The table lists the change in volume per atom and distance to the site's neighbours of 7 point defects in crystals that contain tungsten. All values were calculated with MACE-MPA-0 in MACE.

```
crystal    crystal structure                                            defect  change in volume (%)  mean distance to neighbours (Å)
BaWO4                 I4_1/a                        Ca-doped, cell of 24 atoms                -5.104                            2.649
CrWSi2Ge2               Amm2                        Ga-doped, cell of 36 atoms                 0.765                            2.691
WSi2                  I4/mmm                                            10% Cr                -0.268                            2.599
WO3                   P4/nmm                                            25% Nb                 1.952                            1.991
Li2HfWO6                  R3                        Pd-doped, cell of 40 atoms                 2.597                            2.297
WSiGe2O8                Immm                                           12.5% N                 0.598                            1.900
WMo2               CdI2 type  25% Nb, +1.2% biaxial strain in the (0001) plane                 0.833                            2.764
```

WMo2 with 25% Nb has the largest distance to the site's neighbours in the table, at 2.764 Å. WSiGe2O8 with 12.5% N has the smallest distance to the site's neighbours, at 1.900 Å. In this set, the change in volume per atom and the distance to the site's neighbours seem to vary independently of each other. The 4 crystals that contain oxygen have a mean distance to the site's neighbours of 2.209 Å, the rest one of 2.685 Å.